Listed here are the volume per atom, effective electron mass and effective hole mass of 10 crystals of three elements. Each value was computed with LDA in GPAW 26.7.0.

| crystal | structure | volume per atom (Å³) | electron mass (mₑ) | hole mass (mₑ) |
|---|---|---|---|---|
| MoSeS | P6_3mc | 18.056 | 0.511 | 0.80 |
| TiGeO4 | Cmmm | 9.708 | 0.561 | 1.63 |
| TiSi3C4 | P3m1 | 10.782 | 0.422 | 0.59 |
| GaInSe2 | P6_3mc | 25.633 | 0.071 | 0.12 |
| NaLi2As | Heusler | 15.533 | 0.285 | 0.27 |
| ZnCd3S4 | P3m1 | 22.381 | 0.126 | 0.33 |
| BiIO | P4/nmm | 23.283 | 0.262 | 0.58 |
| MgGeS3 | R-3 | 18.336 | 0.449 | 0.65 |
| Ge2N2O | Cmc2_1 | 13.638 | 0.327 | 1.63 |
| InB3P4 | I-42m | 14.005 | 0.289 | 0.25 |

Most pairs of crystals follow one pattern. The one with the larger effective electron mass has the smaller volume per atom. An exception is MoSeS. It has a larger effective electron mass than Ge2N2O (0.511 mₑ and 0.327 mₑ), yet a larger volume per atom (18.056 Å³ and 13.638 Å³). MgGeS3 and InB3P4 break the tendency too. MgGeS3 has the larger effective electron mass, 0.449 mₑ against 0.289 mₑ. Yet its volume per atom is larger: 18.336 Å³ against 14.005 Å³.